# Tabulated outward shift of the neighbours, density of states near the Fermi level and maximum shift of a host atom for point defects in crystals that contain nitrogen

For 10 point defects in crystals that contain nitrogen, the outward shift of the neighbours, density of states near the Fermi level and maximum shift of a host atom were calculated with r2SCAN in the unnamed plane-wave code, and the results are collected in the following table.

| crystal | crystal structure | defect | mean outward shift of neighbours (Å) | DOS within 0.4 eV of the Fermi level (states/eV per atom) | max. shift of a host atom (Å) |
|---|---|---|---|---|---|
| ZrHfTi2N2 | Cmmm | Zr vacancy, cell of 23 atoms | 0.03 | 0.6 | 0.093 |
| RuWN | P4/nmm | W vacancy, cell of 23 atoms | -0.03 | 0.5 | 0.817 |
| Zr3InN2 | P6_3/mmc | N vacancy, cell of 35 atoms | 0.07 | 0.5 | 0.080 |
| HfTi2CN2 | I4/mmm | Hf-on-Ti antisite, cell of 30 atoms | 0.03 | 0.3 | 0.070 |
| Hf2AlN | P6_3/mmc | Al-on-Hf antisite, cell of 32 atoms | -0.09 | 0.3 | 0.095 |
| ZrHfNbN3 | Imm2 | Nb-on-Hf antisite, cell of 30 atoms | 0.08 | 0.3 | 0.197 |
| HfNbCN | R3m | Hf-on-Nb antisite, cell of 28 atoms | 0.00 | 0.3 | 0.061 |
| Hf2TiCN2 | I4/mmm | C-on-N antisite, cell of 30 atoms | -0.02 | 0.2 | 0.054 |
| Ta2VN3 | P3 | Ta vacancy (site 4 of 4), cell of 35 atoms | 0.06 | 0.2 | 0.178 |
| TaNb4N5 | P-6m2 | N vacancy (site 2 of 3), cell of 39 atoms | 0.01 | 0.2 | 0.025 |

When the entries are compared, no systematic connection is found between the maximum shift of a host atom and the outward shift of the neighbours. Among the crystals listed, the Nb-on-Hf antisite in ZrHfNbN3 has the largest outward shift of the neighbours, at 0.08 Å, whereas the smallest outward shift of the neighbours, -0.09 Å, belongs to the Al-on-Hf antisite in Hf2AlN.